## The Poisson's ratio and volume per atom of crystals that contain hafnium

The following table contains the Poisson's ratio and volume per atom of 18 crystals that contain hafnium. None of the values are measured. They were obtained from calculations with SevenNet-0 in SevenNet 0.13.0.

<table>
<tr><th>crystal</th><th>Poisson's ratio</th><th>volume per atom (Å³)</th></tr>
<tr><td>ZrHfTiN3 (P3m1)</td><td>0.325</td><td>11.211</td></tr>
<tr><td>Zr2HfTiSi8 (Cm)</td><td>0.325</td><td>16.174</td></tr>
<tr><td>Hf5CN4 (R-3m)</td><td>0.328</td><td>11.854</td></tr>
<tr><td>HfZn3Al3 (R-3m)</td><td>0.335</td><td>18.330</td></tr>
<tr><td>Li6Hf2S7 (C2/c)</td><td>0.268</td><td>18.487</td></tr>
<tr><td>HfTa2V4N7 (C2/m)</td><td>0.385</td><td>10.018</td></tr>
<tr><td>ZrHfPb2O6 (R3m)</td><td>0.315</td><td>14.956</td></tr>
<tr><td>ZrHfSiGeO8 (Imm2)</td><td>0.291</td><td>10.876</td></tr>
<tr><td>Sr3HfSn2O9 (P4/mmm)</td><td>0.259</td><td>14.015</td></tr>
<tr><td>BaSrHfTiO6 (Pmm2)</td><td>0.250</td><td>13.767</td></tr>
<tr><td>Hf2TiC3 (I4/mmm)</td><td>0.258</td><td>11.883</td></tr>
<tr><td>HfWN2 (P-3m1)</td><td>0.378</td><td>10.661</td></tr>
<tr><td>Hf3Co3SiGe2 (P-6)</td><td>0.367</td><td>14.995</td></tr>
<tr><td>Hf4WC5 (R-3m)</td><td>0.303</td><td>12.069</td></tr>
<tr><td>Hf2NbCN2 (P-3m1)</td><td>0.357</td><td>11.779</td></tr>
<tr><td>HfZn2SiO6 (R3)</td><td>0.316</td><td>10.254</td></tr>
<tr><td>Hf2SeN2 (P-3m1)</td><td>0.354</td><td>15.088</td></tr>
<tr><td>ZrHf3Se8 (Amm2)</td><td>0.416</td><td>23.572</td></tr>
</table>

- Among the crystals in the table, ZrHf3Se8 has the highest Poisson's ratio, at 0.416, and BaSrHfTiO6 the lowest, at 0.250.
- For the crystals listed, the volume per atom and the Poisson's ratio appear to vary independently of each other.
- Averaged over the 5 crystals that contain oxygen, the Poisson's ratio is 0.286. For the remaining crystals the mean is 0.338.